The values in the following table, the lattice parameter a, band gap, lattice parameter b and density of 10 crystals of space group P2_1/m that contain nitrogen, were obtained from optB88-vdW calculations in CP2K.

| crystal | a (Å) | band gap (eV) | b (Å) | density (g/cm³) |
|---|---|---|---|---|
| BaCSIN | 6.2226 | 3.4 | 4.74 | 4.0 |
| BaCSNCl | 5.8974 | 4.0 | 4.63 | 3.3 |
| HfTiBr2N2 | 8.0018 | 1.2 | 3.49 | 5.8 |
| HfTiN2Cl2 | 8.0237 | 1.2 | 3.39 | 5.0 |
| Si2PbN4 | 8.1295 | 0.9 | 3.12 | 5.7 |
| Sc3AlN4 | 5.4043 | 0.3 | 3.12 | 4.2 |
| Si2SnN4 | 7.9946 | 2.2 | 3.09 | 4.4 |
| ZrSi2N4 | 7.9717 | 1.9 | 3.07 | 3.8 |
| HfSi2N4 | 7.8735 | 2.3 | 3.07 | 5.6 |
| Si2GeN4 | 7.7740 | 3.5 | 2.98 | 3.9 |

Among these crystals, Sc3AlN4 has the smallest lattice parameter a, 5.4043 Å, and Si2PbN4 the largest, 8.1295 Å. On the whole, the lattice parameter a is larger where the density is higher, although the rule is not strict. Sc3AlN4 and ZrSi2N4 provide a counterexample. The density of Sc3AlN4 is higher (4.2 g/cm³ against 3.8 g/cm³), but the lattice parameter a of Sc3AlN4 is smaller (5.4043 Å against 7.9717 Å). The lattice parameter a rises step by step along Si2GeN4 7.7740 Å, Si2SnN4 7.9946 Å, Si2PbN4 8.1295 Å, where one element is replaced by the next one down its group. Among the crystals, 5 contain silicon. Their lattice parameter a averages 7.9487 Å, while that of the others averages 6.7100 Å.